### Exercise on crystals that contain titanium: minimum optical phonon frequency and longitudinal speed of sound

Using UPET at the PET-OMat-S level, we computed the minimum optical phonon frequency and longitudinal speed of sound of 8 crystals that contain titanium. The table collects these results.

```
crystal      structure  min. optical phonon at Γ (cm⁻¹)  longitudinal speed of sound (km/s)
Zr2HfTiN4       P4/mmm                            157.3                               7.095
ZrTi2NbN4       P4/mmm                            116.0                               8.315
HfTi2SnO8           P2                            107.1                               6.460
TiAgRuW           P4mm                            104.5                               4.492
TiTaAl9Mo         Fmm2                             98.4                               6.979
TiCoF6          P4/mmm                             84.2                               6.279
TiAl4Ag2Mo      P4/mmm                             66.0                               5.104
TiCoPt3Si10        R3m                             22.2                               5.172
```

The minimum optical phonon frequency ranges from 22.2 cm⁻¹ for TiCoPt3Si10 to 157.3 cm⁻¹ for Zr2HfTiN4. Crystals with a higher minimum optical phonon frequency mostly have a higher longitudinal speed of sound as well, although this is a tendency rather than a strict rule. The tendency does not hold for TiAgRuW and TiCoF6. The minimum optical phonon frequency of TiAgRuW is higher, 104.5 cm⁻¹ against 84.2 cm⁻¹, but its longitudinal speed of sound, 4.492 km/s, is lower than that of TiCoF6, 6.279 km/s.